SevenNet was used to compute the distance to the site's neighbours and change in volume per atom of 11 aluminium-doped crystals that contain cobalt with SevenNet-0. The table collects the results.

```
crystal     crystal structure                                                             defect  mean distance to neighbours (Å)  change in volume (%)
BeCo                CsCl type                                         Al-doped, cell of 32 atoms                            2.358                 2.419
CoNiPt2Si4                 Pm                                         Al-doped, cell of 32 atoms                            2.661                 1.859
Hf4Co7Ge6               Im-3m                                         Al-doped, cell of 34 atoms                            2.547                 1.456
CoNi3Si4                   Pm  Al-doped, +2% biaxial strain in the (100) plane, cell of 32 atoms                            2.569                 1.328
ZrCo2             cubic Laves                                         Al-doped, cell of 24 atoms                            2.441                 1.156
TaCo2                P6_3/mmc                                         Al-doped, cell of 36 atoms                            2.403                 0.829
Fe2Co3Ni3               P-4m2                                         Al-doped, cell of 32 atoms                            2.536                 0.770
FeCo3Ni3Ge               P4mm                                         Al-doped, cell of 32 atoms                            2.522                 0.181
FeCo                     R-3m                                         Al-doped, cell of 32 atoms                            2.544                −0.185
CoNiPt                   P3m1                                         Al-doped, cell of 27 atoms                            2.632                −1.061
InCo3SnS2                R-3m                                         Al-doped, cell of 28 atoms                            2.611                −1.421
```

There is no obvious pattern between the distance to the site's neighbours and the change in volume per atom in these data. Compare Al-doped Hf4Co7Ge6 and Al-doped FeCo. Their distance to the site's neighbours barely differs: 2.547 Å against 2.544 Å. Their change in volume per atom does: 1.456 % against −0.185 %. 5 crystals in the table contain nickel. Their mean distance to the site's neighbours is 2.584 Å. For the rest, it is 2.484 Å.